## Defect formation energy, maximum shift of a host atom and outward shift of the neighbours: results for nitrogen vacancies

For 13 nitrogen vacancies, defect formation energy, maximum shift of a host atom and outward shift of the neighbours were calculated with PBEsol using VASP. The results are listed below.

```
crystal     crystal structure                                                                                        defect  defect formation energy (eV)  max. shift of a host atom (Å)  mean outward shift of neighbours (Å)
Hf4Nb2C3N3                 Pm                                                     N vacancy (site 1 of 3), cell of 23 atoms                           2.8                          0.063                                 0.040
HfTi3N4                  Pmmm                                                     N vacancy (site 2 of 3), cell of 31 atoms                           3.0                          0.083                                 0.064
AlN                  wurtzite                                                                   N vacancy, cell of 47 atoms                           3.1                          0.083                                -0.019
ZrMoN2                  P-6m2                                                                   N vacancy, cell of 35 atoms                           3.2                          0.071                                 0.007
HfTi5N6                  P2/m                                                     N vacancy (site 3 of 4), cell of 23 atoms                           2.9                          0.089                                 0.064
GeSn5N8                 F-43m                                                    N vacancy (next to 4 Sn), cell of 27 atoms                           1.5                          0.195                                -0.017
Si2GeN4                P2_1/m                                                     N vacancy (site 3 of 4), cell of 27 atoms                           4.6                          0.235                                -0.080
HfNb3N4                 P-6m2                                                    N vacancy (next to 6 Nb), cell of 31 atoms                           3.3                          0.043                                 0.000
Hf2Ti2CN3                R-3m                                           N vacancy (next to 3 Hf and 3 Ti), cell of 31 atoms                           3.2                          0.078                                 0.047
GaAlN2                 P4/mmm  N vacancy (next to 4 Al and 2 Ga), +0.8% biaxial strain in the (001) plane, cell of 31 atoms                           4.2                          0.131                                 0.026
Al4InN5                   R3m                                                     N vacancy (site 1 of 5), cell of 39 atoms                           1.5                          0.154                                -0.073
Si3C3N8                    Pm                                                     N vacancy (site 4 of 8), cell of 41 atoms                           2.1                          0.264                                 0.225
HfTi3C2N2                Pmm2                                                     N vacancy (site 1 of 2), cell of 31 atoms                           3.3                          0.125                                 0.079
```

Across these crystals, maximum shift of a host atom and defect formation energy vary without a clear connection. Values of maximum shift of a host atom range from 0.043 Å for the N vacancy in HfNb3N4 to 0.264 Å for the N vacancy in Si3C3N8.